# Calculated band gap and electron affinity of sheets that contain sulfur

Calculated with PBE in CP2K 2026.2, the band gap and electron affinity of 16 sheets that contain sulfur are collected in the table below. Prior to the calculations, each structure was relaxed with PBE+D3(BJ).

| crystal | form | band gap (eV) | electron affinity (eV) |
|---|---|---|---|
| WS2 | turned 180°, S over a hollow | 1.466 | 3.66 |
| NbS2Cl2 | single layer | 1.628 | 3.99 |
| MoS2 | single layer | 1.801 | 4.15 |
| Sb2S3 | 2 layers | 1.179 | 4.33 |
| PtS2 | parallel, S over S | 1.361 | 4.58 |
| WS3 | 3 layers | 1.060 | 4.78 |
| HfPt2S6 | single layer | 1.338 | 4.82 |
| PtSnS4 | single layer | 1.312 | 4.93 |
| Re3S4Cl | single layer | 1.566 | 5.14 |
| ZrHf2SeS5 | single layer | 0.972 | 5.30 |
| HfS2 | 3 layers | 1.233 | 5.30 |
| ZrHfS4 | single layer | 1.135 | 5.35 |
| TaWS4 | single layer | 0.000 | 5.59 |
| Hf3TiS8 | 2 layers | 0.677 | 5.66 |
| HfSn2S6 | single layer | 1.026 | 5.84 |
| NbMoS4 | single layer | 0.000 | 5.91 |

As a general tendency, a larger electron affinity goes with a smaller band gap in this table. One exception: Re3S4Cl has the larger electron affinity (5.14 eV against 4.33 eV for Sb2S3), yet its band gap (1.566 eV) is larger than that of Sb2S3 (1.179 eV). For HfSn2S6 and NbMoS4, electron affinity is almost identical at 5.84 eV and 5.91 eV, whereas band gap differs clearly, at 1.026 eV and 0.000 eV. Of the crystals in the table, 6 contain hafnium. Their mean electron affinity is 5.38 eV, compared with 4.71 eV for the remainder.